### The band gaps of crystals that contain lutetium

Calculated values of the band gaps are given below for 19 crystals that contain lutetium. They were obtained with AM05, using SIESTA. The crystal structures had been relaxed beforehand with r2SCAN. Unlike the other quantities, the mean atomic mass follows from the formula and is not a calculated result.

```
crystal      structure  band gap (eV)  mean atomic mass (u)
LuScAl2O6       P2_1/c           2.99                  37.0
LuYSi2O7          C2/m           4.86                  39.3
LaLuAl2O6       P4/mmm           3.16                  46.4
LaLuAl2O6       P2_1/c           3.24                  46.4
Lu2Si2O7          C2/m           4.79                  47.1
Lu2YSc3O9         P3m1           3.33                  47.8
CsLuTi2O6         Amm2           2.42                  50.0
LuAlO3            Imma           4.47                  50.0
LaLuMgO4          Aem2           3.93                  57.5
LaLuTaNbO8          P2           3.45                  59.6
LuVPb2O6        P4/mmm           0.00                  73.6
LuPb2AsO6       P4/mmm           0.00                  76.0
LuNbPb2O6       P4/mmm           0.54                  77.8
LuPb2SbO6       P4/mmm           0.26                  80.7
LuTaPb2O6       P4/mmm           1.06                  86.6
Lu2S3             Pnma           0.56                  89.2
Lu2S3             R-3c           2.29                  89.2
LuInCo2           Pmma           0.00                 101.9
LuAgSe2     P2_12_12_1           1.22                 110.2
```

In the series LuVPb2O6 0.00 eV, LuNbPb2O6 0.54 eV, LuTaPb2O6 1.06 eV, in which a single element is replaced by the next one down its group, the band gap rises at each step. The band gap tends to be smaller where the mean atomic mass is higher.

The tendency does not hold for LuAlO3 and LuScAl2O6. Here LuAlO3 has the higher mean atomic mass (50.0 u, against 37.0 u for LuScAl2O6), but its band gap, 4.47 eV, is larger than the 2.99 eV found for LuScAl2O6. The 5 crystals that contain lead have a mean band gap of 0.37 eV, while the mean for the remaining crystals is 2.91 eV. Band gaps calculated with AM05 are usually smaller than measured ones.